Computed elastic constant C13, Poisson's ratio and lattice parameter a of selected crystals of space group I4_1md that contain nitrogen

We calculated the elastic constant C13, Poisson's ratio and lattice parameter a of 6 crystals of space group I4_1md that contain nitrogen with PET-OMat-S, using UPET. The table shows the results.

| crystal | C13 (GPa) | Poisson's ratio | a (Å) |
|---|---|---|---|
| ZrNbCN | 124.5 | 0.2469 | 4.55 |
| HfNbCN | 118.4 | 0.2496 | 4.52 |
| TiNbCN | 133.8 | 0.2462 | 4.39 |
| TiWN | 157.7 | 0.3420 | 4.22 |
| TiMoN | 141.2 | 0.3357 | 4.20 |
| NbN | 151.2 | 0.2323 | 2.92 |

The elastic constant C13 and the lattice parameter a tend to move in opposite directions: a higher elastic constant C13 usually goes with a smaller lattice parameter a. An exception is ZrNbCN, whose elastic constant C13 of 124.5 GPa is higher than that of HfNbCN (118.4 GPa), while its lattice parameter a, 4.55 Å, is larger than that of HfNbCN, 4.52 Å. For TiNbCN 4.39 Å, ZrNbCN 4.55 Å, HfNbCN 4.52 Å, one element goes down its group from crystal to crystal, yet the lattice parameter a rises at some steps and falls at others. The lattice parameter a ranges from 2.92 Å for NbN to 4.55 Å for ZrNbCN. For the 3 crystals that contain carbon, the mean lattice parameter a comes to 4.49 Å. The remaining crystals have a mean of 3.78 Å.